Band gaps for a set of crystals of space group R3m

Given below are band gaps of 14 crystals of space group R3m, as calculated with r2SCAN+D3(BJ) using GPAW. A separate PBEsol relaxation preceded these calculations. No calculation was needed for the mean atomic mass, which follows directly from the formula.

| crystal | band gap (eV) | mean atomic mass (u) |
|---|---|---|
| NaAgCl2 | 2.46 | 50.4 |
| CdGeP2 | 0.00 | 61.7 |
| Al2AsP | 1.72 | 40.0 |
| AlBSbN | 0.00 | 43.4 |
| In3Au2Sb | 0.00 | 143.4 |
| GaAlP2 | 1.91 | 39.7 |
| MgZnO2 | 2.21 | 30.4 |
| MgZnTe2 | 1.92 | 86.2 |
| GeSiC2 | 1.77 | 31.2 |
| AlBAsN | 0.56 | 31.7 |
| BeGeAsP | 0.00 | 46.9 |
| AlBPN | 1.05 | 20.7 |
| LiAgCl2 | 2.78 | 46.4 |
| MgSnSeS | 0.65 | 63.5 |

A steady fall in band gap is seen as one element moves down its group: AlBPN 1.05 eV, AlBAsN 0.56 eV, AlBSbN 0.00 eV. In this table, the mean atomic mass does not follow the band gap in any clear way.